# Crystals of space group Fm-3m that contain oxygen, with density and lattice parameter a

Listed: density and lattice parameter a of 11 crystals of space group Fm-3m that contain oxygen, computed with PET-OMat-S in UPET. The mean atomic mass is not a calculated result. It follows from the formula.

| crystal | density (g/cm³) | a (Å) | mean atomic mass (u) |
|---|---|---|---|
| Y2ScAlO6 | 5.00 | 7.717 | 35 |
| Sr2MgMoO6 | 5.12 | 7.979 | 39 |
| Sr2FeMoO6 | 5.51 | 7.992 | 42 |
| SrCaRu2O6 | 5.77 | 7.885 | 43 |
| Ba2MnMoO6 | 6.08 | 8.289 | 52 |
| Sr2MgReO6 | 6.31 | 7.975 | 48 |
| TaAlGe2O6 | 6.46 | 7.731 | 45 |
| Ba2ZrSnO6 | 6.46 | 8.418 | 58 |
| Ba2ZrGeO6 | 6.50 | 8.176 | 53 |
| KBaHf2O6 | 7.11 | 8.378 | 63 |
| SrSnBi2O6 | 7.16 | 8.741 | 72 |

The largest lattice parameter a is found for SrSnBi2O6 (8.741 Å), the smallest for Y2ScAlO6 (7.717 Å). A tendency is seen: as the lattice parameter a rises, the mean atomic mass mostly rises with it. Compare Sr2MgMoO6 (lattice parameter a 7.979 Å, mean atomic mass 39 u) with TaAlGe2O6 (lattice parameter a 7.731 Å, mean atomic mass 45 u). Sr2MgMoO6 has the larger lattice parameter a, yet the lower mean atomic mass. The 4 crystals that contain barium have a mean lattice parameter a of 8.315 Å, the others a mean of 8.003 Å.

Calculations of this kind do not show whether all of these crystals can be made. Some exist only on paper.